Effective hole mass, effective electron mass and band gap in a set of crystals of space group P-3m1

The table lists 10 crystals of space group P-3m1 with their effective hole mass, effective electron mass and band gap, calculated with r2SCAN+rVV10 in VASP 6.6.1. Before these calculations, the crystal structures had been relaxed with PBE+D3(BJ). The mean atomic mass needs no calculation beyond the formula itself.

| crystal | hole mass (mₑ) | electron mass (mₑ) | mean atomic mass (u) | band gap (eV) |
|---|---|---|---|---|
| Mg4H2O5 | 1.114 | 0.4 | 16.29 | 5.162 |
| HfZnAl2O6 | 1.697 | 1.6 | 39.38 | 1.371 |
| HfSnS4 | 0.720 | 0.5 | 70.91 | 1.207 |
| Zr2Hf2SnS10 | 0.710 | 0.6 | 65.25 | 1.050 |
| GaInSeS | 0.281 | 0.2 | 73.89 | 1.024 |
| PtSnS4 | 1.349 | 0.4 | 73.67 | 0.790 |
| HfSnSe4 | 0.524 | 0.4 | 102.18 | 0.568 |
| ZrSn4Se10 | 0.503 | 0.4 | 90.38 | 0.528 |
| Mo2Se3S | 0.903 | 0.6 | 76.81 | 0.515 |
| ZrHf3Se8 | 0.398 | 0.4 | 104.87 | 0.479 |

The largest effective hole mass belongs to HfZnAl2O6, at 1.697 mₑ. The smallest belongs to GaInSeS, at 0.281 mₑ. Comparing any two crystals, the one with the higher mean atomic mass usually has the smaller effective hole mass.

The tendency does not hold for HfSnSe4 and GaInSeS. Although HfSnSe4 has the higher mean atomic mass, 102.18 u compared with 73.89 u, its effective hole mass of 0.524 mₑ is larger than the 0.281 mₑ of GaInSeS. The mean atomic mass hardly separates GaInSeS from PtSnS4 (73.89 u and 73.67 u), while the effective hole mass does: 0.281 mₑ for GaInSeS, 1.349 mₑ for PtSnS4. A mean effective hole mass of 0.522 mₑ holds for the 5 crystals that contain selenium, against 1.118 mₑ for the rest.